## Calculated Debye temperature and bulk modulus of crystals that contain cadmium

The table below gives the Debye temperature and bulk modulus of 11 crystals that contain cadmium, calculated with Stillinger-Weber in LAMMPS.

| crystal | elastic Debye temperature (K) | bulk modulus (GPa) |
|---|---|---|
| CdHg2Te3 (Imm2) | 153 | 42.41 |
| Cd4HgTe4S (Imm2) | 190 | 46.63 |
| CdHgTeSe (I-4m2) | 179 | 46.86 |
| Zn3Cd6HgTe8Se2 (C2) | 198 | 47.56 |
| Cd8Te3Se4S (R3m) | 230 | 49.17 |
| CdHg5Te3S3 (P3m1) | 165 | 51.10 |
| Cd6TeSe5 (Cm) | 241 | 51.23 |
| Cd8TeSe4S3 (P3m1) | 268 | 54.71 |
| CdHgSeS (Ima2) | 229 | 58.26 |
| Zn2Cd2Se3S (Fmm2) | 284 | 64.78 |
| ZnCdHg2S4 (P-42m) | 245 | 67.35 |

The bulk modulus ranges from 42.41 GPa for CdHg2Te3 to 67.35 GPa for ZnCdHg2S4. The Debye temperature and the bulk modulus tend to rise together: crystals with a higher Debye temperature mostly show a higher bulk modulus. An exception can be seen in Cd4HgTe4S, whose Debye temperature (190 K) is higher than that of CdHg5Te3S3 (165 K), while its bulk modulus (46.63 GPa) is lower than that of CdHg5Te3S3 (51.10 GPa). Averaged over the 8 crystals that contain tellurium, the bulk modulus is 48.71 GPa. For the remaining crystals it is 63.46 GPa.